Here are minimum direct gap, effective hole mass, effective electron mass and volume per atom for 8 crystals that contain oxygen. All values come from WC calculations run in GPAW 26.7.0.

```
crystal         structure  minimum direct gap (eV)  hole mass (mₑ)  electron mass (mₑ)  volume per atom (Å³)
K3BrO               Pm-3m                      1.0           1.212               0.356                  27.7
YGaO3    cubic perovskite                      3.4           0.769               0.493                  11.2
SiO2             P4_12_12                      5.6           1.833               0.541                  14.9
ZrSi2O6                C2                      5.5           4.316               0.623                  15.8
GeO2             P4_12_12                      3.2           2.743               0.462                  15.0
TiSiO4               Cmmm                      1.1           1.796               0.821                   9.2
ZrSiO4               Cmmm                      1.5           1.696               0.566                  10.3
Sr3SeO2             P-3m1                      1.8           0.595               0.456                  20.6
```

There is a general tendency for a larger effective electron mass to come with a smaller volume per atom. ZrSi2O6 and YGaO3 don't fit this. The effective electron mass of ZrSi2O6 is larger (0.623 mₑ vs. 0.493 mₑ), but its volume per atom of 15.8 Å³ is larger than the 11.2 Å³ of YGaO3. The volume per atom of K3BrO is largest in the table at 27.7 Å³, while that of TiSiO4 is smallest at 9.2 Å³. Among the crystals, 4 contain silicon. Their mean volume per atom is 12.6 Å³, against 18.6 Å³ for the remaining ones.